# Density, mean nearest-neighbour distance and band gap across crystals that contain lithium

The density, mean nearest-neighbour distance and band gap below are computed values. We got them with optB88-vdW in VASP, for 8 crystals that contain lithium.

| crystal | density (g/cm³) | mean nearest-neighbour distance (Å) | band gap (eV) |
|---|---|---|---|
| Li2NbPO6 (R3) | 4.034 | 1.8157 | 3.2 |
| Li2ScRhO4 (P-3m1) | 3.822 | 1.8518 | 1.1 |
| Li2NbSbO6 (R3) | 4.733 | 1.9859 | 2.9 |
| Li2NbBiO6 (R3) | 5.710 | 2.0286 | 1.4 |
| LiGaSe2 (P-4m2) | 4.160 | 2.4693 | 1.2 |
| LiAl2Ni (Heusler) | 3.901 | 2.5475 | 0.0 |
| Li2GaRh (F-43m) | 5.800 | 2.5884 | 0.0 |
| Li3In2 (R-3m) | 4.357 | 2.8464 | 0.0 |

Put the mean nearest-neighbour distance next to the band gap. Mostly, when one goes up, the other goes down. Here's an exception. The mean nearest-neighbour distance of Li2NbBiO6, 2.0286 Å, is larger than the 1.8518 Å of Li2ScRhO4. Even so, the band gap of Li2NbBiO6 is larger: 1.4 eV, where Li2ScRhO4 has 1.1 eV. The mean nearest-neighbour distance of Li2NbPO6 is 1.8157 Å. For Li2ScRhO4 it's 1.8518 Å. Almost the same. But the band gap is 3.2 eV for one and 1.1 eV for the other. For the mean nearest-neighbour distance, the two ends are Li3In2 at 2.8464 Å and Li2NbPO6 at 1.8157 Å.